The table lists the density of states near the Fermi level and net spin moment per atom of 8 films with (11-20) faces, calculated with LDA in SIESTA. The crystal structures come from an earlier relaxation with PBEsol.

| crystal | crystal structure | film | DOS within 0.2 eV of the Fermi level (states/eV per atom) | net moment per atom (μB) |
|---|---|---|---|---|
| CrFeTe2(11-20) | P-3m1 | 4.0 Å | 1.49 | 1.215 |
| CoPt(11-20) | R-3m | 8.0 Å | 1.36 | 1.101 |
| FeCoNi(11-20) | P3m1 | 4.9 Å | 1.32 | 1.679 |
| CoPd(11-20) | R-3m | 9.2 Å | 1.30 | 1.061 |
| Al3Co(11-20) | R-3m | 4.2 Å | 0.97 | 0.268 |
| CrN(11-20) | P6_3/mmc | 6.6 Å | 0.85 | 0.108 |
| Fe2Pd3Te5(11-20) | – | 10 Å, Fe at the surface | 0.82 | 0.351 |
| ZnCoSO(11-20) | P3m1 | 6.9 Å | 0.73 | 0.735 |

As a rule, the density of states near the Fermi level is higher where the net spin moment per atom is larger. Compare ZnCoSO(11-20) with Al3Co(11-20): the net spin moment per atom is 0.735 μB for ZnCoSO(11-20) and 0.268 μB for Al3Co(11-20), while the density of states near the Fermi level is 0.73 states/eV per atom and 0.97 states/eV per atom. So the crystal with the larger net spin moment per atom here has the lower density of states near the Fermi level. Of all entries, FeCoNi(11-20) has the largest net spin moment per atom, at 1.679 μB, and CrN(11-20) the smallest net spin moment per atom, at 0.108 μB.